**Volume per atom and minimum direct gap of crystals of four elements**

The calculations used LDA in CP2K and cover 9 crystals of four elements. For each, the table gives the volume per atom and minimum direct gap.

| crystal | volume per atom (Å³) | minimum direct gap (eV) |
|---|---|---|
| In4SiSnO10 (Amm2) | 12.960 | 1.567 |
| ScAlGaN3 (Imm2) | 9.489 | 1.984 |
| SnH4N2F2 (C2/m) | 8.693 | 3.479 |
| Cd4TeSeS2 (Amm2) | 27.303 | 0.172 |
| CdSnH2O4 (Pm) | 9.703 | 1.148 |
| YSc6InN8 (C2/m) | 11.490 | 0.252 |
| ScAl2GaO6 (R3) | 9.330 | 4.624 |
| ScInCu2O4 (C2/m) | 12.873 | 1.193 |
| La2Ti3Ag2O10 (I4/mmm) | 11.876 | 1.877 |

Of all crystals listed, Cd4TeSeS2 has the largest volume per atom (27.303 Å³), while SnH4N2F2 has the smallest volume per atom (8.693 Å³). On the whole, the volume per atom and the minimum direct gap move in opposite directions, with a larger volume per atom mostly matching a smaller minimum direct gap. In4SiSnO10 and YSc6InN8 run against this tendency. In4SiSnO10 has the larger volume per atom of the two (12.960 Å³ against 11.490 Å³), yet its minimum direct gap is larger (1.567 eV against 0.252 eV).